## The formation energy, mean nearest-neighbour distance and minimum optical phonon frequency of crystals that contain oxygen

The table lists the formation energy, mean nearest-neighbour distance and minimum optical phonon frequency of 16 crystals that contain oxygen. All values were calculated with MACE-MPA-0 in MACE 0.3.16.

| crystal | structure | formation energy (eV/atom) | mean nearest-neighbour distance (Å) | min. optical phonon at Γ (cm⁻¹) |
|---|---|---|---|---|
| Lu2O3 | P-3m1 | −3.77 | 2.2158 | 96 |
| Mg2GeH2O5 | Imm2 | −2.08 | 1.5299 | 74 |
| Sr2NbRuO6 | C2/m | −2.52 | 2.1284 | 53 |
| BaSrSb2O6 | Cm | −2.17 | 2.1736 | 49 |
| KTe2O6 | Fd-3m | −1.35 | 2.1323 | 42 |
| HfRuSn2O6 | C2/m | −1.86 | 2.1239 | 34 |
| SrZr3Pb2O9 | Amm2 | −2.85 | 2.1380 | −54 |
| BaNaNbSnO6 | F-43m | −2.45 | 2.1982 | −67 |
| Ca2NbAlO6 | P4/mmm | −3.03 | 2.0559 | −72 |
| Y3Sc3Ta2O14 | C2 | −3.49 | 2.0531 | −91 |
| CaEuTi2O6 | P4/mmm | −3.26 | 2.1169 | −101 |
| LiAgBi2O6 | R32 | −1.02 | 2.1081 | −103 |
| Y2TaNbO8 | Immm | −3.23 | 2.0374 | −172 |
| ZrTiGe2O6 | Pmm2 | −2.33 | 1.9695 | −179 |
| CsTi2BiO6 | P4/mmm | −2.41 | 2.1401 | −221 |
| SrCd2IrO6 | Fm-3m | −1.09 | 2.1676 | −237 |

Knowing the minimum optical phonon frequency of a crystal here says little about its mean nearest-neighbour distance. Among the crystals, 3 contain titanium. Their mean minimum optical phonon frequency is −167 cm⁻¹, against −34 cm⁻¹ for the rest.

Negative values in the table denote imaginary frequencies. An imaginary frequency means that the structure is not stable in this form.